Calculated maximum atomic spin moment and degree of spin polarisation near the Fermi level of crystals that contain zirconium

This table covers 6 crystals that contain zirconium. For each crystal it gives the maximum atomic spin moment and degree of spin polarisation near the Fermi level. The values come from calculations with r2SCAN+rVV10, run in VASP. The crystal structures had been relaxed beforehand with a different method, rev-vdW-DF2.

| crystal | structure | max. spin moment of an atom (μB) | degree of spin polarisation (%) |
|---|---|---|---|
| ZrNbVS6 | P3m1 | 1.3 | 42 |
| ZrVMoS6 | P3m1 | 1.3 | 51 |
| ZrVPtSe6 | P3m1 | 1.6 | 67 |
| Zr2VSe6 | P-3m1 | 1.5 | 70 |
| ZrVSe2S2 | P-3m1 | 1.4 | 78 |
| ZrTiVS6 | P3m1 | 1.3 | 82 |

Knowing the degree of spin polarisation near the Fermi level of a crystal here says little about its maximum atomic spin moment. ZrTiVS6 has the highest degree of spin polarisation near the Fermi level in the table, at 82 %. ZrNbVS6 has the lowest, at 42 %. Of the crystals in the table, 3 contain selenium. For these, the degree of spin polarisation near the Fermi level averages 72 %. For the rest, it averages 58 %. Calculations of this kind do not show whether these crystals can be made. Some of them exist only on paper.